The numbers in this table are calculated, not measured: band gaps for 12 crystals of space group I-42d that contain nitrogen, from HSE06@PBE runs in GPAW. Before these calculations, all structures had been relaxed with PBE. The column for mean atomic mass is just taken from the formula, no calculation involved.

| crystal | band gap (eV) | mean atomic mass (u) |
|---|---|---|
| GaInN2 | 1.27 | 53 |
| GeSn2N4 | 1.39 | 52 |
| Si2PbN4 | 1.94 | 46 |
| MgSnN2 | 1.97 | 43 |
| Ge2SnN4 | 2.02 | 46 |
| InAlN2 | 2.36 | 42 |
| InBN2 | 2.83 | 38 |
| MgHfN2 | 3.68 | 58 |
| ZrSi2N4 | 4.20 | 29 |
| HfSi2N4 | 4.28 | 42 |
| Si2GeN4 | 4.60 | 26 |
| MgSiN2 | 4.76 | 20 |

On the whole, crystals with a larger band gap have a lower mean atomic mass, though not every pair follows this. Compare MgHfN2 with MgSnN2: band gap is 3.68 eV and 1.97 eV, mean atomic mass is 58 u and 43 u. So MgHfN2 has the larger band gap but the higher mean atomic mass. MgSiN2 comes out with the largest band gap, 4.76 eV. The smallest band gap belongs to GaInN2, at 1.27 eV. Splitting the table: the 5 crystals that contain silicon average 3.96 eV in band gap, the rest 2.22 eV.